The table below lists the density of states near the Fermi level, c-axis Drude plasma energy and minimum optical phonon frequency of 9 crystals of space group I4/mmm, as calculated with PBE in VASP 6.6.1.

```
crystal	DOS within 0.2 eV of the Fermi level (states/eV per atom)	c-axis Drude plasma energy (eV)	min. optical phonon at Γ (cm⁻¹)
HfMo2Si2	0.95	5.55	-127.4
YAu2P2	0.42	7.65	-47.8
Sn	0.55	10.57	37.8
NbW4	0.35	5.61	104.7
TiGa3	0.38	4.19	105.5
HfTa2C3	0.29	6.96	136.6
NbAl3	0.13	1.71	167.6
TaNi2	0.45	3.85	169.0
HfH2	0.18	4.04	1033.0
```

- The densities of states near the Fermi level range from 0.13 states/eV per atom for NbAl3 to 0.95 states/eV per atom for HfMo2Si2.
- An inverse relation between density of states near the Fermi level and minimum optical phonon frequency is observed: a higher density of states near the Fermi level mostly goes with a lower minimum optical phonon frequency.
- This does not hold for TaNi2 compared with NbW4. With a higher density of states near the Fermi level, 0.45 states/eV per atom versus 0.35 states/eV per atom, TaNi2 nonetheless has a higher minimum optical phonon frequency, 169.0 cm⁻¹ versus 104.7 cm⁻¹.

Imaginary phonon frequencies are listed in the table as negative numbers. Where such a value appears, the structure is not stable in the form given.